VASP calculations with LAK give the band gap and maximum atomic spin moment of the 6 crystals that contain iodine listed here. All crystal structures had been relaxed with PBEsol prior to these calculations. The column of mean atomic mass follows directly from each formula.

| crystal | structure | band gap (eV) | max. spin moment of an atom (μB) | mean atomic mass (u) |
|---|---|---|---|---|
| CrH12IN4Cl2 | C2/m | 3.08 | 2.9 | 15.90 |
| CrAs4H12ICl2 | C2/m | 1.93 | 2.9 | 28.08 |
| Cs2VPbI6 | Fm-3m | 1.82 | 2.6 | 128.54 |
| FeNiSbI | P3m1 | 0.00 | 2.6 | 90.80 |
| FeBiI | Pmn2_1 | 0.00 | 2.5 | 130.58 |
| Ce2AsICl2 | P4mm | 0.00 | 1.1 | 92.16 |

Where the band gap is larger, the maximum atomic spin moment is usually larger too.